### Record of volume per atom and density for crystals of space group P3m1

Runs in UPET with PET-OMat-S gave the volume per atom and density of the 16 crystals of space group P3m1 listed in the table. The mean atomic mass in the table was not calculated in these runs. It follows from the formula.

```
crystal     mean atomic mass (u)  volume per atom (Å³)  density (g/cm³)
MgCd2S3                     57.6                25.114            3.805
Na2CuBr2Cl                  50.8                23.262            3.626
InB2Sb3                     83.6                23.176            5.991
GaCuSe2                     72.8                22.920            5.274
Al2In2As3N                  65.3                22.834            4.749
SrAlSiH                     35.9                19.114            3.121
Cu2AsCl                     59.4                17.672            5.578
Ga6AsP2N3                   49.8                16.463            5.020
AlB2AsP2                    30.9                15.364            3.341
TaC                         96.5                14.131           11.337
Al5In3N8                    37.0                12.566            4.885
TaVC                        81.3                12.490           10.809
Zr2Hf2CN3                   74.2                12.180           10.114
VSiC2                       25.8                11.075            3.863
MnCoNi                      57.5                10.640            8.977
AlSiCN                      20.3                10.589            3.179
```

A higher mean atomic mass tended to go with a higher density in this table. Against this tendency, the density of MgCd2S3 (3.805 g/cm³) was lower than that of Ga6AsP2N3 (5.020 g/cm³), even though MgCd2S3 had the higher mean atomic mass (57.6 u against 49.8 u).

Density is mean atomic mass divided by volume per atom. The atoms of MgCd2S3 were heavier than those of Ga6AsP2N3, but they also occupied more space, 25.114 Å³ against 16.463 Å³. The larger volume made MgCd2S3 the less dense crystal. GaCuSe2 and MnCoNi also went against the trend. GaCuSe2 had the higher mean atomic mass of the two (72.8 u against 57.5 u), but its density was lower, at 5.274 g/cm³ against 8.977 g/cm³ for MnCoNi. Although the atoms of GaCuSe2 were heavier on average, it was the less dense of the two. Its volume per atom was 22.920 Å³, compared with 10.640 Å³ for MnCoNi, and density is mean atomic mass divided by volume per atom. That explained it fully. The density was highest for TaC (11.337 g/cm³) and lowest for SrAlSiH (3.121 g/cm³).